# Work function, density of states near the Fermi level and surface energy for a set of films with (110) faces

The table lists the work function, density of states near the Fermi level and surface energy of 9 films with (110) faces, all calculated with PBE in GPAW.

| crystal | crystal structure | film | work function (eV) | DOS within 0.2 eV of the Fermi level (states/eV per atom) | surface energy (J/m²) |
|---|---|---|---|---|---|
| Ni3Se4(110) | C2/m | 10.4 Å | 5.05 | 0.585 | 0.36 |
| WAs2(110) | C2/m | 12.4 Å | 4.79 | 0.556 | 1.06 |
| MgIn(110) | P4/mmm | 11.6 Å | 3.93 | 0.490 | 0.54 |
| WMoN2(110) | I4mm | 6.0 Å | 3.85 | 0.341 | 1.72 |
| MoSiGe(110) | I4mm | 6.9 Å | 4.22 | 0.738 | 1.88 |
| AlBAs2(110) | C2/m | 7.0 Å | 4.74 | 0.197 | 0.90 |
| CdAuSb(110) | half-Heusler | 9.4 Å | 4.27 | 0.323 | 0.44 |
| ScTaGe4(110) | F222 | 6.7 Å | 4.40 | 0.451 | 1.24 |
| PbBi(110) | P4/mmm | 15.0 Å | 3.76 | 0.638 | 0.39 |

No crystal in the table had a work function above that of Ni3Se4(110), which was 5.05 eV, or below that of PbBi(110), which was 3.76 eV. In this set of crystals, the surface energy gave no clear indication of the work function.